# Results for crystals of four elements: density of states near the Fermi level, volume per atom and density

The table below lists the density of states near the Fermi level, volume per atom and density of 8 crystals of four elements, which I calculated with rev-vdW-DF2 in VASP. I derived the mean atomic mass from the chemical formula, not from the calculations.

| crystal | DOS within 0.2 eV of the Fermi level (states/eV per atom) | mean atomic mass (u) | volume per atom (Å³) | density (g/cm³) |
|---|---|---|---|---|
| FePdAsCl (Pmm2) | 0.9 | 68 | 19.82 | 5.7 |
| Re2TeSe2S (P3m1) | 0.8 | 115 | 20.64 | 9.3 |
| TaSiSnC (R3m) | 0.5 | 85 | 16.27 | 8.7 |
| HfNbMoSe6 (P3m1) | 0.5 | 93 | 21.97 | 7.1 |
| ZrVMoS6 (P3m1) | 0.4 | 48 | 18.75 | 4.2 |
| Hg2SnTe2Se (P3m1) | 0.3 | 142 | 27.80 | 8.5 |
| TiWSeS3 (P3m1) | 0.3 | 68 | 18.94 | 5.9 |
| CdHgH2F2 (Cmmm) | 0.2 | 59 | 14.25 | 6.9 |

There is a general tendency for the mean atomic mass to be higher when the volume per atom is larger. The tendency does not hold for FePdAsCl and TaSiSnC. The volume per atom of FePdAsCl is larger (19.82 Å³, against 16.27 Å³ for TaSiSnC). Its mean atomic mass is lower (68 u, against 85 u). The mean volume per atom is 22.34 Å³ among the 4 crystals that contain selenium and 17.27 Å³ among the others. The smallest volume per atom in this set is that of CdHgH2F2 (14.25 Å³), and the largest is that of Hg2SnTe2Se (27.80 Å³).